## Log entry, crystals that contain sulfur: shear modulus and elastic constant C33

What follows are 18 crystals that contain sulfur with their shear modulus and elastic constant C33. Every value comes from our own MACE-MPA-0 calculations in MACE 0.3.16.

```
crystal	structure	shear modulus (GPa)	C33 (GPa)
SmTiSO2	P4/mmm	51.70	199.83
Al2CS	P3m1	55.71	185.64
La2NbCoS6	P4/mmm	24.06	144.91
ZnBe3Te2S2	R3m	33.97	134.57
Sc2Ni3S2	R-3m	43.16	120.44
Hf3Sb2S3	P-62m	35.54	101.11
Pt4TeS7	R3m	20.99	95.88
Cd6SeS5	P3m1	14.01	81.77
Mg2InCuS4	I-42m	22.11	75.68
GaTlCu2S4	I-42m	23.58	75.04
Mg2ZnHgS4	I-42m	21.00	72.06
Cd4Te2SeS	P3m1	13.18	68.97
CaZrSO2	P4/mmm	41.07	62.66
TlCdSbS	R3m	12.07	62.52
MnCu2PbS4	I-42m	8.86	54.99
Cd5TeSe2S2	I-4m2	13.82	51.88
Li2CdSiS4	I-4	18.38	50.80
Cd3Te2S	I-4m2	13.20	49.95
```

The elastic constant C33 ranges from 49.95 GPa for Cd3Te2S up to 199.83 GPa for SmTiSO2. The elastic constant C33 and the shear modulus mostly rise together here, with a few crystals out of step. For Pt4TeS7 and CaZrSO2 the rule breaks down. The elastic constant C33 is 95.88 GPa for Pt4TeS7 and 62.66 GPa for CaZrSO2, while the shear modulus is 20.99 GPa for Pt4TeS7 and 41.07 GPa for CaZrSO2, so the shear modulus of Pt4TeS7 is lower. Although CaZrSO2 and TlCdSbS are close in elastic constant C33 (62.66 GPa and 62.52 GPa), they are well apart in shear modulus (41.07 GPa and 12.07 GPa). Not every crystal listed here need exist outside the calculation. Calculations of this kind do not show whether they can all be made, and some exist only on paper.